The volume per atom and Debye temperature shown here for 10 crystals of four elements come from PET-OMat-S calculations run in UPET. No calculation is involved in the mean atomic mass, which is taken from the formula. It remains open from these calculations whether each crystal can be made. Several of them exist only on paper.

```
crystal      structure  volume per atom (Å³)  mean atomic mass (u)  elastic Debye temperature (K)
Mg2CdHgTe4          Cm                 35.52                   109                          156.1
Al3Ga2InTe6         Cm                 26.76                    92                          184.6
Al4In2As3P3         Cm                 23.91                    55                          358.0
HfNiSiGe        P2_1/m                 16.58                    84                          265.9
ZrHfTi2Si8        Amm2                 15.51                    49                          536.9
TiNb3Al2Ru6      P-3m1                 15.06                    82                          450.6
Co2NiRuSi8      P4/mmm                 13.62                    42                          463.0
K2HfMoO6        P4/mmm                 13.39                    45                          585.6
Co2NiCu2Ru3       C222                 12.22                    76                          423.8
LiHf2FeO6           R3                 11.60                    52                          441.5
```

Debye temperature ranges from 156.1 K for Mg2CdHgTe4 to 585.6 K for K2HfMoO6. The table shows a tendency for a higher mean atomic mass to go along with a lower Debye temperature. One exception is TiNb3Al2Ru6: its mean atomic mass is higher than that of Al4In2As3P3 (82 u against 55 u), yet its Debye temperature is higher (450.6 K against 358.0 K).